Table of volume per atom and density for crystals that contain molybdenum

Calculations with PBE in VASP were carried out for 10 crystals that contain molybdenum, and the resulting volume per atom and density are collected in the table. The mean atomic mass in the table is not a result of the calculations but follows directly from the formula.

| crystal | structure | volume per atom (Å³) | density (g/cm³) | mean atomic mass (u) |
|---|---|---|---|---|
| VMo3 | Cu3Au type | 15.55 | 9.0 | 84.70 |
| Cu6Mo | Pm-3m | 23.59 | 4.8 | 68.18 |
| TiMoSi6 | R3m | 14.91 | 4.3 | 39.04 |
| Mo3H | Im-3m | 14.94 | 8.0 | 72.21 |
| Mo3Bi | Cu3Au type | 17.79 | 11.6 | 124.21 |
| Mo3Ge2 | P4/nmm | 18.14 | 7.9 | 86.62 |
| NbMoTe4 | P-6m2 | 27.89 | 6.9 | 116.54 |
| MoBi | zinc blende | 31.51 | 8.0 | 152.47 |
| Zr2BeMo3 | P-4m2 | 17.49 | 7.6 | 79.89 |
| MoSi7 | P1 | 15.55 | 3.9 | 36.57 |

Of all entries, MoBi has the largest volume per atom, at 31.51 Å³, while TiMoSi6 has the smallest volume per atom, at 14.91 Å³. A larger volume per atom mostly goes together with a higher mean atomic mass in this table. A counterexample is given by Cu6Mo and VMo3. Although Cu6Mo has the larger volume per atom (23.59 Å³ against 15.55 Å³), a lower mean atomic mass is obtained for it (68.18 u against 84.70 u).